## Density of states near the Fermi level and maximum atomic spin moment for a set of films with (001) faces

The table below lists the density of states near the Fermi level and maximum atomic spin moment of 11 films with (001) faces, as calculated with LDA in SIESTA.

```
crystal	crystal structure	film	DOS within 0.2 eV of the Fermi level (states/eV per atom)	max. spin moment of an atom (μB)
HfTiZn(001)	–	11 Å, Hf at the surface	0.9	0.0
CrGeTe2(001)	Pnnm	8.1 Å	0.3	3.8
Co3Se4(001)	C2/m	15.8 Å	0.9	0.3
Sr2CrO4(001)	I4/mmm	18.8 Å	0.4	1.5
MnAu2(001)	I4/mmm	13.0 Å	0.5	3.8
CoAg(001)	–	8 Å, Co at the surface	1.8	1.9
FeNi4(001)	Immm	6.1 Å	1.7	2.5
NiCu4Ru2(001)	–	8 Å, Ru at the surface	1.5	0.1
VO2(001)	P4_2/mnm	4.2 Å	0.4	0.7
Fe4Co(001)	I4/mmm	14.1 Å	1.1	2.9
Mg2TiAl3Cu2(001)	–	14 Å, Ti at the surface	0.6	1.0
```

In this table, the maximum atomic spin moment and the density of states near the Fermi level show no clear relation to each other.